# Computed substitution energy and distance to the site's neighbours for a set of point defects in crystals that contain tantalum

For 10 point defects in crystals that contain tantalum, the substitution energy and distance to the site's neighbours were calculated with SevenNet-l3i5 using SevenNet. The results are given in the table below.

```
crystal	crystal structure	defect	substitution energy (eV)	mean distance to neighbours (Å)
TaSnS2	P6_3/mmc	I-doped, cell of 32 atoms	1.66	2.81
TaNbC2	P-3m1	Cl-doped, cell of 32 atoms	1.16	2.38
TaNbAl6	C2/m	Fe-doped, cell of 24 atoms	1.11	2.80
TaNbN2	P-6m2	C-doped, cell of 48 atoms	1.00	2.20
TiTa2C3	I4/mmm	Nb-doped, cell of 30 atoms	0.90	2.25
TiTaSi4	F222	Ga-doped, cell of 36 atoms	0.40	2.87
HfTaNb2S8	–	Se-doped, sheet, cell of 36 atoms	0.27	2.64
TaCo2	cubic Laves	Fe-doped, cell of 24 atoms	0.02	2.37
Ta15W	Pm-3m	Nb-doped, cell of 32 atoms	0.01	2.88
Ba2TaSnO6	P4/mmm	In-doped, cell of 40 atoms	-1.16	2.18
```

Of the crystals in the table, Nb-doped Ta15W had the largest distance to the site's neighbours (2.88 Å) and In-doped Ba2TaSnO6 the smallest distance to the site's neighbours (2.18 Å). No clear relation between the substitution energy and the distance to the site's neighbours was found in this table. Only neutral defects were considered, with energies referenced to exchange of atoms with the pure elements.